For 15 point defects in crystals that contain antimony, we calculated the maximum shift of a host atom and defect formation energy with rev-vdW-DF2, using VASP 6.6.1, and collect the results here.

| crystal | crystal structure | defect | max. shift of a host atom (Å) | defect formation energy (eV) |
|---|---|---|---|---|
| SnBiSbTe4 | R3m | Bi-on-Sb antisite, cell of 28 atoms | 0.062 | −0.3 |
| GeBi3SbTe7 | P3m1 | Sb-on-Bi antisite (site 3 of 3), cell of 36 atoms | 0.068 | 0.2 |
| Ge2BiSbS5 | R3m | Li interstitial, cell of 37 atoms | 0.130 | −1.9 |
| Bi2Sb2Te5Se | Pm | Te-on-Sb antisite (next to 1 Se and 5 Te), cell of 30 atoms | 0.112 | 0.9 |
| GeSb2Te4 | R3m | Te vacancy (next to 3 Ge), cell of 27 atoms | 0.287 | 2.1 |
| Bi2Sb2Te3S3 | R3m | Bi vacancy (next to 6 S), cell of 29 atoms | 0.892 | 2.6 |
| SnSb2Te4 | R-3m | Sn interstitial, cell of 29 atoms | 0.299 | 1.8 |
| Sb4Te2Se3S | Cm | Se-on-Te antisite (site 2 of 2), cell of 30 atoms | 0.043 | −0.2 |
| Sb4Te5Se | C2/m | Se-on-Te antisite (site 1 of 3), cell of 30 atoms | 0.064 | −0.1 |
| Sb4Se3S3 | Pm | Sb vacancy (next to 3 S and 3 Se), cell of 39 atoms | 1.899 | 2.4 |
| BiSbTe2Se | P2/m | Sb interstitial, cell of 31 atoms | 2.634 | 2.0 |
| Ge2Sb2Te5 | P-3m1 | Ge-on-Sb antisite, cell of 36 atoms | 0.197 | 0.0 |
| GeBiSbSe4 | R3m | Se-on-Sb antisite, cell of 28 atoms | 0.224 | 1.4 |
| Sb2Te2Se | P-1 | Sb interstitial, cell of 31 atoms | 1.058 | 1.7 |
| GeSb4Te7 | P-3m1 | Ge-on-Te antisite (site 4 of 4), cell of 36 atoms | 0.201 | 1.5 |

In this set, the maximum shift of a host atom is largest for the Sb interstitial in BiSbTe2Se (2.634 Å) and smallest for the Se-on-Te antisite in Sb4Te2Se3S (0.043 Å). On the whole, entries whose maximum shift of a host atom is larger also show a higher defect formation energy.

Despite a maximum shift of a host atom of 0.130 Å, larger than the 0.064 Å of the Se-on-Te antisite in Sb4Te5Se, the Li interstitial in Ge2BiSbS5 has a defect formation energy of −1.9 eV, which is lower than the −0.1 eV of the Se-on-Te antisite in Sb4Te5Se. Likewise, the defect formation energy of the Sb interstitial in BiSbTe2Se is lower than that of the Bi vacancy in Bi2Sb2Te3S3 (2.0 eV against 2.6 eV), even though the Sb interstitial in BiSbTe2Se has the larger maximum shift of a host atom, 2.634 Å compared with 0.892 Å.